Crystals that contain hafnium, calculated density and density of states near the Fermi level

For 9 crystals that contain hafnium, the density and density of states near the Fermi level given below were calculated with PBE, using GPAW.

```
crystal  structure  density (g/cm³)  DOS within 0.2 eV of the Fermi level (states/eV per atom)
HfV2O6        C222            3.327                                                      0.235
HfWS8         P422            5.321                                                      0.301
Zr2HfC3     I4/mmm            8.537                                                      0.142
Hf4P3C        Pmmm           10.140                                                      0.374
HfVMn         Imma           10.353                                                      0.664
HfTaO4       P-4m2           10.666                                                      0.700
Hf6GaPb       Pm-3           12.985                                                      1.044
HfN      rock salt           13.585                                                      0.314
HfTa          Cmmm           14.865                                                      1.696
```

The highest and lowest values of the density of states near the Fermi level are those of HfTa (1.696 states/eV per atom) and Zr2HfC3 (0.142 states/eV per atom). A higher density tends to accompany a higher density of states near the Fermi level, though not in every case. Although HfN has a higher density than HfVMn (13.585 g/cm³ and 10.353 g/cm³), its density of states near the Fermi level of 0.314 states/eV per atom is lower than the 0.664 states/eV per atom of HfVMn.